Listed here are 9 films that contain oxygen with their ionisation energy and electron affinity, all calculated with PBEsol using VASP 6.6.1. Before these calculations, the crystal structures were relaxed with r2SCAN.

```
crystal,crystal structure,film,ionisation energy (eV),electron affinity (eV)
SiGeO4(100),Cmmm,15.3 Å,7.97,5.1
HfGeO4(100),Cmmm,9.7 Å,7.68,6.9
PbSbAsO6(11-20),P312,10.4 Å,7.16,4.6
LiTaO3(11-20),R3c,5.2 Å,6.31,2.4
MgO(11-20),wurtzite,6.6 Å,5.64,2.6
Sr2MgWO6(100),I4/m,11.0 Å,5.44,3.6
Ag4WO4(001),I4/mmm,9.7 Å,5.32,3.9
Y2ScAlO6(11-20),P-6m2,7.1 Å,5.12,1.9
Ca4P2O(100),I4/mmm,11.3 Å,2.93,2.7
```

Crystals with a larger electron affinity tend to have a higher ionisation energy as well. One departure from the tendency involves Ag4WO4(001) and LiTaO3(11-20). Although Ag4WO4(001) has the larger electron affinity of the two, at 3.9 eV against 2.4 eV, its ionisation energy of 5.32 eV is lower than the 6.31 eV of LiTaO3(11-20). Of the crystals listed, HfGeO4(100) has the largest electron affinity (6.9 eV) and Y2ScAlO6(11-20) the smallest electron affinity (1.9 eV).